## Computed formation energy, volume per atom and density for crystals that contain strontium

For 16 crystals that contain strontium, the formation energy, volume per atom and density were calculated with PBEsol using GPAW 26.7.0. The results are tabulated below.

| crystal | structure | formation energy (eV/atom) | volume per atom (Å³) | density (g/cm³) |
|---|---|---|---|---|
| Sr2ZrTiO6 | P4/mbm | −3.3005 | 12.7 | 5.362 |
| Sr2HfTiO6 | Fm-3m | −3.2987 | 12.8 | 6.433 |
| Sr2CaTeO6 | C2/m | −2.4871 | 13.8 | 5.278 |
| Sr2HfSnN4 | C2/m | −0.8966 | 14.2 | 7.698 |
| SrCdO2 | P4/mmm | −1.8841 | 14.9 | 6.483 |
| SrZrCo4Ge4 | C2/m | −0.4669 | 15.4 | 7.623 |
| Ba2SrTiMoO8 | R3m | −2.8016 | 16.1 | 5.020 |
| SrHgF3 | R3c | −2.5489 | 18.8 | 6.100 |
| SrTi2PbS6 | P4/mmm | −1.2087 | 20.9 | 4.632 |
| Na2Sr2CS | P-6 | −0.2444 | 21.5 | 3.416 |
| BaSrAl8 | P4/nmm | −0.2310 | 22.4 | 3.267 |
| Sr2Ag2TeC | P-6m2 | 0.0327 | 23.9 | 6.143 |
| SrZn2 | Cmmm | −0.1902 | 24.1 | 5.019 |
| SrLi3 | Fm-3m | 0.0741 | 29.6 | 1.523 |
| Sr4Te3O | Pm-3m | −1.6365 | 32.7 | 4.763 |
| SrSbBr | Fdd2 | −0.9704 | 33.4 | 4.789 |

- The formation energy mostly rose with the volume per atom across the table.
- An exception appeared between Sr4Te3O and Na2Sr2CS. The volume per atom was 32.7 Å³ for Sr4Te3O and 21.5 Å³ for Na2Sr2CS, but the formation energy was −1.6365 eV/atom and −0.2444 eV/atom, so the formation energy of Sr4Te3O was lower.
- The comparison of SrHgF3 with Sr2HfSnN4 also went against the tendency: with the larger volume per atom of the two (18.8 Å³ against 14.2 Å³), SrHgF3 still had the lower formation energy (−2.5489 eV/atom against −0.8966 eV/atom).
- The volume per atom was largest for SrSbBr, with 33.4 Å³, and smallest for Sr2ZrTiO6, with 12.7 Å³.
- The 4 crystals that contain titanium had a mean volume per atom of 15.6 Å³. The others had a mean of 22.1 Å³.